**Table of density of states near the Fermi level and net spin moment per atom for crystals of two elements**

Calculated density of states near the Fermi level and net spin moment per atom are given here for 15 crystals of two elements. The method is BLYP, and the program is SIESTA. Before these calculations, all structures were relaxed with PBE. No calculation enters the mean atomic mass. It is fixed by the composition.

<table>
<tr><th>crystal</th><th>DOS within 0.2 eV of the Fermi level (states/eV per atom)</th><th>net moment per atom (μB)</th><th>mean atomic mass (u)</th></tr>
<tr><td>Fe4Co (R-3m)</td><td>0.5</td><td>2.353</td><td>56</td></tr>
<tr><td>Fe4Co (I4/m)</td><td>0.5</td><td>2.363</td><td>56</td></tr>
<tr><td>CrSe (NiAs type)</td><td>0.5</td><td>1.921</td><td>65</td></tr>
<tr><td>FeCu3 (Fm-3m)</td><td>0.6</td><td>0.718</td><td>62</td></tr>
<tr><td>Fe4Pt (R-3m)</td><td>0.7</td><td>2.262</td><td>84</td></tr>
<tr><td>FeAg3 (Fm-3m)</td><td>0.8</td><td>0.745</td><td>95</td></tr>
<tr><td>FeB (Pnma)</td><td>0.8</td><td>0.612</td><td>33</td></tr>
<tr><td>Fe4Pd (R-3m)</td><td>0.9</td><td>2.236</td><td>66</td></tr>
<tr><td>Fe4Ni (R-3m)</td><td>1.0</td><td>2.215</td><td>56</td></tr>
<tr><td>Fe5W3 (Im-3m)</td><td>1.0</td><td>1.113</td><td>104</td></tr>
<tr><td>Mn3Ge (Cu3Au type)</td><td>1.2</td><td>1.323</td><td>59</td></tr>
<tr><td>Co3Ir2 (Immm)</td><td>1.3</td><td>0.942</td><td>112</td></tr>
<tr><td>GaRu3 (P6_3/mmc)</td><td>1.4</td><td>0.169</td><td>93</td></tr>
<tr><td>Ni5Pt (Cmmm)</td><td>1.6</td><td>0.602</td><td>81</td></tr>
<tr><td>Ni2Pd (Immm)</td><td>1.7</td><td>0.569</td><td>75</td></tr>
</table>

In most pairs of crystals, the one with the larger net spin moment per atom has the lower density of states near the Fermi level. One exception is Fe4Ni. Its net spin moment per atom of 2.215 μB exceeds the 0.718 μB of FeCu3. Its density of states near the Fermi level, 1.0 states/eV per atom, is nevertheless higher than the 0.6 states/eV per atom of FeCu3. The crystals FeB and Ni5Pt have nearly the same net spin moment per atom, 0.612 μB and 0.602 μB. Their density of states near the Fermi level differs clearly, with 0.8 states/eV per atom for FeB and 1.6 states/eV per atom for Ni5Pt.